## Results for point defects in crystals that contain bismuth: change in volume per atom and distance to the site's neighbours

For 10 point defects in crystals that contain bismuth, the table shows change in volume per atom and distance to the site's neighbours. These are results of r2SCAN+D3(BJ) calculations run in the unnamed plane-wave code.

| crystal | crystal structure | defect | change in volume (%) | mean distance to neighbours (Å) |
|---|---|---|---|---|
| AgBiP2Se6 | R-3 | Te-doped, cell of 40 atoms | 0.963 | 2.44 |
| La3Au3Bi4 | I-43d | Cd-doped, cell of 40 atoms | 0.719 | 3.10 |
| Bi2Sb2Te5S | Cm | Pb-doped, cell of 30 atoms | 0.286 | 3.19 |
| Bi2Te2S | R-3m | 14.3% Si | -0.881 | 2.94 |
| Bi2S2O | P4/nmm | 12.5% Sb | -0.936 | 2.20 |
| Bi4Se3 | R-3m | In-doped, cell of 28 atoms | -0.979 | 2.85 |
| BiI | C2/m | Br-doped, cell of 24 atoms | -0.985 | 2.95 |
| Bi3Te2S | P-3m1 | P-doped, cell of 48 atoms | -1.273 | 2.74 |
| GeBiTe3 | P-31m | Pb-doped, cell of 30 atoms | -1.330 | 3.21 |
| Bi2Te3 | R-3m | Ge-doped, cell of 35 atoms | -1.944 | 3.07 |

Knowing the distance to the site's neighbours of a crystal in this table says little about its change in volume per atom.